# Table of crystals of space group R-3 that contain oxygen with computed minimum direct gap, lattice parameter a and density

For 9 crystals of space group R-3 that contain oxygen, we calculated minimum direct gap, lattice parameter a and density with AM05 as implemented in SIESTA 5.4.2, and the results are collected below. The formula alone gives the mean atomic mass, so that column does not depend on the calculations.

| crystal | mean atomic mass (u) | minimum direct gap (eV) | a (Å) | density (g/cm³) |
|---|---|---|---|---|
| AlCoO3 | 26.8 | 1.0 | 4.80 | 5.21 |
| YAlO3 | 32.8 | 4.8 | 5.22 | 4.82 |
| CaSnO3 | 41.4 | 3.1 | 5.56 | 5.02 |
| CdTiO3 | 41.7 | 3.1 | 5.26 | 5.83 |
| CdGeO3 | 46.6 | 1.6 | 5.18 | 6.67 |
| LiTaO3 | 47.2 | 4.5 | 5.22 | 6.94 |
| La2CdSiO6 | 51.4 | 4.1 | 5.68 | 6.92 |
| BaSnO3 | 60.8 | 2.9 | 5.76 | 6.13 |
| La2O3 | 65.2 | 3.9 | 6.23 | 5.79 |

As a rule, crystals with a higher mean atomic mass here also have a larger lattice parameter a, though not every pair follows it. The tendency does not hold for LiTaO3 compared with CaSnO3. Although the mean atomic mass of LiTaO3 is higher, at 47.2 u against 41.4 u, its lattice parameter a of 5.22 Å is smaller than the 5.56 Å of CaSnO3. At one end of the lattice parameter a range we find La2O3 with 6.23 Å, and at the other end AlCoO3 with 4.80 Å.